# Results for crystals that contain scandium: band gap and formation energy

Below are the band gap and formation energy of 9 crystals that contain scandium. They were calculated, not measured. The method was PBE, and the program was GPAW 26.7.0. The mean atomic mass is not a result of the calculations. It follows from the formula.

\begin{tabular}{lrrrr}
\hline
crystal & structure & band gap (eV) & mean atomic mass (u) & formation energy (eV/atom) \\
\hline
ScNbSi4 & Amm2 & 0.00 & 42 & -0.51 \\
ScNbVMo & Pm & 0.00 & 71 & 0.15 \\
Sc2AlAs3 & P-6m2 & 0.00 & 57 & -0.86 \\
ScNbSi2 & Pmc2\_1 & 0.00 & 49 & -0.73 \\
Y2Sc3AlN6 & C2/m & 0.26 & 35 & -1.59 \\
Sc3AlN4 & P2\_1/m & 0.32 & 27 & -1.66 \\
ScInN2 & Cmmm & 1.03 & 47 & -0.73 \\
La2LuScO6 & P3m1 & 3.51 & 59 & -3.33 \\
ScTaO4 & P2\_1/c & 3.71 & 48 & -3.16 \\
\hline
\end{tabular}

Crystals with a higher formation energy mostly have a smaller band gap. ScInN2 does not fit this pattern when set beside Y2Sc3AlN6. Its formation energy is higher, -0.73 eV/atom against -1.59 eV/atom. Its band gap is larger, 1.03 eV against 0.26 eV. Taken together, the 3 crystals that contain niobium average 0.00 eV in band gap. The remaining crystals average 1.47 eV.

With PBE, calculated band gaps tend to fall short of measured ones.